**Calculated density and mean nearest-neighbour distance of crystals that contain niobium**

Runs with SevenNet-l3i5 in SevenNet give the density and mean nearest-neighbour distance of 8 crystals that contain niobium shown below. The calculations do not produce the mean atomic mass. The formula determines it.

| crystal | structure | density (g/cm³) | mean atomic mass (u) | mean nearest-neighbour distance (Å) |
|---|---|---|---|---|
| Sr3Ti2NbO9 | P4/mmm | 5.16 | 39.70 | 2.140 |
| TiTa2NbC4 | Cm | 10.36 | 68.84 | 2.213 |
| NbMnTlCo | F-43m | 11.30 | 102.79 | 2.697 |
| NbWCN | Fdd2 | 11.51 | 75.69 | 2.204 |
| NbSb2 | C2/m | 8.07 | 112.14 | 2.886 |
| Li2NbSbO6 | P4/m | 4.63 | 32.45 | 2.069 |
| Li2NbOsS6 | R-3 | 4.55 | 48.94 | 2.389 |
| Li4TaNb2BiO12 | R3 | 5.86 | 39.77 | 1.976 |

The largest mean nearest-neighbour distance belongs to NbSb2 (2.886 Å), the smallest to Li4TaNb2BiO12 (1.976 Å). Sorting by mean nearest-neighbour distance roughly sorts by mean atomic mass too: the larger the mean nearest-neighbour distance, the higher the mean atomic mass, on the whole. Compare Li2NbOsS6 with NbWCN: the mean nearest-neighbour distance of Li2NbOsS6 is larger at 2.389 Å (against 2.204 Å), but its mean atomic mass of 48.94 u is lower than the 75.69 u of NbWCN.